### Table of gap between filled and empty levels, distance to the site's neighbours and change in volume per atom for point defects in crystals that contain oxygen

Below you find the gap between filled and empty levels, distance to the site's neighbours and change in volume per atom for 6 point defects in crystals that contain oxygen. The numbers are calculated values. We used r2SCAN in the unnamed code.

\begin{tabular}{lrrrrr}
\hline
crystal & crystal structure & defect & gap between filled and empty levels (eV) & mean distance to neighbours (Å) & change in volume (\%) \\
\hline
Y2AgAuO4 & P-6m2 & Sn-doped, cell of 32 atoms & 0.0 & 2.165 & -0.9 \\
SiO2 & P4\_12\_12 & Zn-doped, cell of 24 atoms & 0.3 & 1.874 & 0.3 \\
AuPO4 & C2/c & 12.5\% Se & 1.4 & 2.189 & 16.2 \\
SrSnO3 & Imma & 16.7\% S & 1.5 & 2.481 & 12.5 \\
ScInCu2O4 & P-3m1 & Cd-doped, −1\% biaxial strain in the (0001) plane, cell of 32 atoms & 0.0 & 2.258 & 0.3 \\
CaO2 & C2/c & 5.56\% Y & 0.0 & 2.336 & 0.4 \\
\hline
\end{tabular}

Crystals with a larger change in volume per atom tend to have a larger gap between filled and empty levels as well. The tendency does not always hold. For CaO2 with 5.56% Y the change in volume per atom is 0.4 %, for Zn-doped SiO2 it is 0.3 %. The gap between filled and empty levels of CaO2 with 5.56% Y is 0.0 eV, which is smaller than the 0.3 eV of Zn-doped SiO2.